**Crystals of space group P-4m2 that contain oxygen and their minimum direct gaps**

The minimum direct gaps were calculated for 13 crystals of space group P-4m2 that contain oxygen. The method is HSE06. The program is the unnamed code. All structures had been relaxed with PBE first. That is a different method from the one used here. The column for mean atomic mass follows directly from each formula.

```
crystal    minimum direct gap (eV)  mean atomic mass (u)
TaAlO4                       4.492                 45.32
YNbS2O2                      0.844                 46.32
ZnCdO2                       1.421                 52.45
ZrTiO4                       3.940                 33.85
Hf3TiO8                      3.792                 59.28
LaTaO4                       4.127                 63.98
GeSn3O8                      3.022                 46.40
YTaO4                        4.262                 55.64
MgZnO2                       3.562                 30.42
ScTaO4                       4.347                 48.32
LuTaO4                       4.241                 69.99
Zr2HfTiO8                    3.790                 44.73
YNbSe2O2                     0.488                 61.96
```

The minimum direct gap ranges from 0.488 eV for YNbSe2O2 to 4.492 eV for TaAlO4. No clear tendency connects the mean atomic mass with the minimum direct gap in these crystals. Among the crystals, 3 contain yttrium. On average, their minimum direct gap is 1.865 eV. The remaining crystals average 3.673 eV.